The bulk modulus, formation energy and elastic constant C11 given here for 9 crystals that contain cadmium are computed values. They come from PBE calculations carried out with GPAW 26.7.0.

```
crystal,structure,bulk modulus (GPa),formation energy (eV/atom),C11 (GPa)
CdCu2Sn,P-6m2,73.27,0.07,83.6
CdTe,rock salt,47.46,-0.28,82.7
Mg2CdPI2Cl,P4/mmm,41.81,-0.73,80.0
ZnCd2Se3,I-4m2,49.02,-0.65,78.1
Cd2HgSeS2,P3m1,49.82,-0.49,76.7
Mg2CdSbCl3,P4/mmm,42.14,-1.03,75.2
Cd3TeSeS,P3m1,43.11,-0.55,66.2
MgCdTe2,R3m,33.98,-0.67,55.3
CdSe,P3_221,35.98,-0.52,54.1
```

The elastic constant C11 generally increases with the bulk modulus. This holds for most, though not necessarily all, of the crystals. Cd2HgSeS2 and CdTe run against this trend. Cd2HgSeS2 has the higher bulk modulus (49.82 GPa against 47.46 GPa). Yet its elastic constant C11 is lower, at 76.7 GPa against 82.7 GPa. Of all crystals listed, CdCu2Sn has the highest bulk modulus (73.27 GPa). MgCdTe2 has the lowest bulk modulus (33.98 GPa).